Listed are 6 crystals that contain boron together with their effective electron mass and minimum direct gap. The numbers come from calculations with revPBE, run in FLEUR. Be aware that the structures were not relaxed with the same method. The relaxation was done earlier with PBEsol.

```
crystal     structure  electron mass (mₑ)  minimum direct gap (eV)
BAs       zinc blende                0.30                      3.3
BP        zinc blende                0.31                      3.4
B2Te5            I4/m                0.32                      0.9
Al2BAsP2        I-4m2                0.33                      0.8
AlB2PN2          P3m1                0.41                      1.2
AlBN2            R-3m                0.44                      3.5
```

The minimum direct gap spans a range from 0.8 eV for Al2BAsP2 up to 3.5 eV for AlBN2, which mark the smallest and largest values in the set. The minimum direct gap does not appear to depend in any clear way on the effective electron mass for these crystals.